Each row is one of 15 crystals that contain nitrogen. The columns give the transverse speed of sound, elastic constant C44 and elastic constant C13. These are calculated values (PBEsol, the unnamed code).

```
crystal               transverse speed of sound (km/s)  C44 (GPa)  C13 (GPa)
NbN (I4_1md)                                      5.47      226.7        154
BeAl2SiN4 (I-42m)                                 6.49      193.8        157
Ti3NbN4 (P4/mmm)                                  5.42      147.0        123
Y2Sc5InN8 (P4/mmm)                                5.03      138.1        111
Hf4TiN5 (I4/mmm)                                  3.76      134.9        116
Y4HfN5 (I4/m)                                     4.39      134.2         88
TaVN (P4/nmm)                                     3.73      130.9        168
Zr2TiMoN4 (P3m1)                                  4.41      124.5        164
W3MoN4 (P-6m2)                                    3.41      109.4        267
YSc3Al4In4N12 (P3m1)                              4.39      105.7        100
GaIn4N5 (R-3m)                                    3.23       98.8         96
AlGa3InN5 (R3m)                                   3.92       73.8         88
Li5MoP2N (P4/mmm)                                 4.29       61.2         29
GaIn3N4 (P3m1)                                    2.97       51.3         92
MgGeAsN (P3m1)                                    2.81       16.1         27
```

- Of all crystals in the table, NbN has the highest elastic constant C44 (226.7 GPa). MgGeAsN has the lowest elastic constant C44 (16.1 GPa).
- Compare the transverse speed of sound and elastic constant C44 columns. Mostly, where the transverse speed of sound is higher, the elastic constant C44 is higher too.
- The trend is not strict. For Li5MoP2N the transverse speed of sound is 4.29 km/s, for W3MoN4 it is 3.41 km/s. So Li5MoP2N has the higher transverse speed of sound. But the elastic constant C44 of Li5MoP2N (61.2 GPa) is lower than that of W3MoN4 (109.4 GPa).
- Split the table into two groups. The 3 crystals that contain gallium have a mean elastic constant C44 of 74.6 GPa. The rest have a mean of 126.9 GPa.